For each of 10 crystals of space group R-3m, we calculated the volume per atom and density of states near the Fermi level with PBEsol, using VASP, and the results are collected in the table below.

```json
[
  {"crystal": "Au6HgSn", "volume per atom (Å³)": 18.22, "DOS within 0.2 eV of the Fermi level (states/eV per atom)": 0.28},
  {"crystal": "BaSi2", "volume per atom (Å³)": 25.52, "DOS within 0.2 eV of the Fermi level (states/eV per atom)": 0.38},
  {"crystal": "NbInS4", "volume per atom (Å³)": 19.78, "DOS within 0.2 eV of the Fermi level (states/eV per atom)": 0.47},
  {"crystal": "Pd5Ge2", "volume per atom (Å³)": 15.02, "DOS within 0.2 eV of the Fermi level (states/eV per atom)": 0.31},
  {"crystal": "HgSnSe2", "volume per atom (Å³)": 24.37, "DOS within 0.2 eV of the Fermi level (states/eV per atom)": 0.39},
  {"crystal": "ZrZnH6", "volume per atom (Å³)": 6.67, "DOS within 0.2 eV of the Fermi level (states/eV per atom)": 0.09},
  {"crystal": "Pd2Pt3", "volume per atom (Å³)": 14.79, "DOS within 0.2 eV of the Fermi level (states/eV per atom)": 1.80},
  {"crystal": "Zr2FePt3", "volume per atom (Å³)": 16.36, "DOS within 0.2 eV of the Fermi level (states/eV per atom)": 1.03},
  {"crystal": "Zr2Ta3", "volume per atom (Å³)": 19.12, "DOS within 0.2 eV of the Fermi level (states/eV per atom)": 1.64},
  {"crystal": "TiRuSi4", "volume per atom (Å³)": 15.29, "DOS within 0.2 eV of the Fermi level (states/eV per atom)": 0.38}
]
```

We looked for a connection between density of states near the Fermi level and volume per atom in these data but found none that is clear. It helps to split the table in two. Of the crystals, 3 contain zirconium, and their mean volume per atom is 14.05 Å³, whereas the other crystals have a mean of 19.00 Å³.